Outward shift of the neighbours, maximum shift of a host atom and density of states near the Fermi level for a set of point defects in crystals that contain sulfur

The table lists 12 point defects in crystals that contain sulfur with their outward shift of the neighbours, maximum shift of a host atom and density of states near the Fermi level. We calculate all values with PBE+D3(BJ) in the unnamed code.

```
crystal    crystal structure                                                                  defect  mean outward shift of neighbours (Å)  max. shift of a host atom (Å)  DOS within 0.4 eV of the Fermi level (states/eV per atom)
PtTeS                  P-3m1                        S-on-Pt antisite (next to 6 S), cell of 24 atoms                                 0.174                           0.40                                                       0.37
TaSn2S6                P-3m1                        Sn-on-S antisite (site 1 of 3), cell of 36 atoms                                 0.078                           0.18                                                       0.28
Hf2TeSe2S                 Pm               Hf vacancy (next to 2 S, 3 Se and 1 Te), cell of 23 atoms                                 0.057                           0.54                                                       0.30
VWMo2S8                 Imm2                                      S-on-Mo antisite, cell of 24 atoms                                 0.054                           0.12                                                       0.43
VWSe2S2                 P3m1                        Se-on-S antisite (next to 3 V), cell of 24 atoms                                 0.039                           0.04                                                       0.29
NbWS4                  P-6m2                                            Nb vacancy, cell of 23 atoms                                 0.028                           0.06                                                       0.28
NbMoS4                 P-6m2  Nb vacancy, −1.2% biaxial strain in the (0001) plane, cell of 23 atoms                                 0.013                           0.05                                                       0.27
GeSeS                  P-3m1                       S-on-Ge antisite (next to 6 Se), cell of 54 atoms                                −0.015                           0.06                                                       0.20
Hf2Te2SeS                 Cm                       Se-on-Te antisite (site 2 of 2), cell of 36 atoms                                −0.027                           0.03                                                       0.18
ReMo3S8                 Imm2                              Mo vacancy (site 1 of 2), cell of 23 atoms                                −0.027                           0.43                                                       0.46
V2W2Te3S5                 Cm                               V vacancy (site 2 of 2), cell of 23 atoms                                −0.076                           0.26                                                       0.52
ZrMoS4                 P-6m2                                     Mo-on-Zr antisite, cell of 54 atoms                                −0.118                           0.13                                                       0.24
```

The outward shift of the neighbours neither rises nor falls in any clear way with the maximum shift of a host atom here.